Below are 6 crystals that contain bismuth. Their band gaps come from calculations with r2SCAN+D3(BJ) in the unnamed plane-wave code. The crystal structures were relaxed with r2SCAN before these calculations. We did not calculate the mean atomic mass. It comes directly from the formula of each crystal.

```
crystal          mean atomic mass (u)  band gap (eV)
CuBiS2 (Pnma)                   84.16            0.7
Bi4AsIO4 (C2/m)                110.17            0.5
SrBiIO2 (Cmcm)                  91.10            3.3
TaNbBi2O8 (P2)                  68.32            2.7
In5Bi2AsP2 (Cm)                112.89            0.0
SrBiClO2 (Cmcm)                 72.81            3.9
```

Of all the crystals, SrBiClO2 has the largest band gap (3.9 eV). In5Bi2AsP2 has the smallest band gap (0.0 eV). Crystals with a higher mean atomic mass mostly have a smaller band gap. This is a trend, not a strict rule. SrBiIO2 and CuBiS2 go against this trend. The mean atomic mass of SrBiIO2 is higher (91.10 u against 84.16 u). But its band gap is larger (3.3 eV against 0.7 eV).